Below are the mean nearest-neighbour distance, energy above the bulk and ionisation energy of 6 sheets that contain platinum. All values come from calculations with LDA in SIESTA.

| crystal | form | mean nearest-neighbour distance (Å) | energy above the bulk (J/m²) | ionisation energy (eV) |
|---|---|---|---|---|
| PtSnSe2S2 | 2 layers | 2.463 | 0.28 | 5.8 |
| PdPtS4 | 2 layers | 2.364 | 0.62 | 5.4 |
| PtSeS | 3 layers | 2.419 | 0.47 | 5.1 |
| PtSnS4 | 2 layers | 2.417 | 0.31 | 6.0 |
| PtS2 | single layer | 2.376 | 0.50 | 6.7 |
| PtSe2 | 2 layers | 2.515 | 0.44 | 5.1 |

In general, a higher energy above the bulk goes with a smaller mean nearest-neighbour distance in this table. The tendency does not hold for PtSeS and PtSnS4. Of the two, PtSeS has the higher energy above the bulk (0.47 J/m² against 0.31 J/m²), while its mean nearest-neighbour distance is larger: 2.419 Å against 2.417 Å. The largest mean nearest-neighbour distance in the table belongs to PtSe2 (2.515 Å), the smallest to PdPtS4 (2.364 Å).